Calculated basal-plane lattice thermal conductivity at 300 K, effective hole mass, bulk modulus and linear thermal expansion coefficient at 300 K of crystals that contain germanium

Calculations with PBEsol in VASP gave basal-plane lattice thermal conductivity at 300 K, effective hole mass, bulk modulus and linear thermal expansion coefficient at 300 K for 6 crystals that contain germanium. The results are listed below.

```
crystal  structure  basal-plane lattice thermal conductivity at 300 K (W/(m K))  hole mass (mₑ)  bulk modulus (GPa)  linear thermal expansion at 300 K (×10⁻⁶/K)
CdGeP2       I-42d                                                         13.7             0.1                73.4                                         5.03
Si3Ge          R3m                                                         73.0             0.2                87.8                                         3.59
Si7Ge        P-4m2                                                         59.8             0.2                90.7                                         2.87
MgGeP2       I-42d                                                         15.7             0.3                68.7                                         2.98
GeSe2        I-42d                                                          1.6             0.4                18.2                                        12.24
GeSiC2       P-4m2                                                        239.5             0.4               203.7                                         2.84
```

Sorted by basal-plane lattice thermal conductivity at 300 K, the crystals show a mostly falling linear thermal expansion coefficient at 300 K. A crystal with a higher basal-plane lattice thermal conductivity at 300 K usually has a smaller linear thermal expansion coefficient at 300 K. Si3Ge and Si7Ge break the trend. The basal-plane lattice thermal conductivity at 300 K is higher for Si3Ge (73.0 W/(m K)) than for Si7Ge (59.8 W/(m K)). The linear thermal expansion coefficient at 300 K is larger for Si3Ge (3.59 ×10⁻⁶/K) than for Si7Ge (2.87 ×10⁻⁶/K).